This table holds calculated surface energy, mean nearest-neighbour distance and work function for 8 films with (001) faces that contain tellurium. The method is PBE, and the program is Quantum ESPRESSO.

| crystal | crystal structure | film | surface energy (J/m²) | mean nearest-neighbour distance (Å) | work function (eV) |
|---|---|---|---|---|---|
| TeSe(001) | P4/mmm | 9.4 Å | 0.100 | 2.821 | 4.4 |
| Nb4AlTe8(001) | F-43m | 11.2 Å | 0.258 | 2.701 | 4.7 |
| CrTe(001) | rock salt | 14.3 Å | 0.328 | 2.818 | 4.2 |
| LaTe(001) | rock salt | 19.5 Å | 0.364 | 3.187 | 2.9 |
| PdSbTe(001) | P2_13 | 13.3 Å | 0.397 | 2.705 | 4.6 |
| ReTeS(001) | F-43m | 15.3 Å | 0.483 | 2.485 | 4.7 |
| CoTe2(001) | Pnnm | 3.9 Å | 0.486 | 2.403 | 4.6 |
| ZrTe(001) | Pnma | 14.0 Å | 1.031 | 2.887 | 3.7 |

Crystals with a larger mean nearest-neighbour distance mostly have a smaller work function. CoTe2(001) and Nb4AlTe8(001) are one counterexample. The mean nearest-neighbour distance of Nb4AlTe8(001) (2.701 Å) is larger than that of CoTe2(001) (2.403 Å), but the work function of Nb4AlTe8(001) (4.7 eV) is larger than that of CoTe2(001) (4.6 eV). The mean nearest-neighbour distance ranges from 2.403 Å for CoTe2(001) up to 3.187 Å for LaTe(001).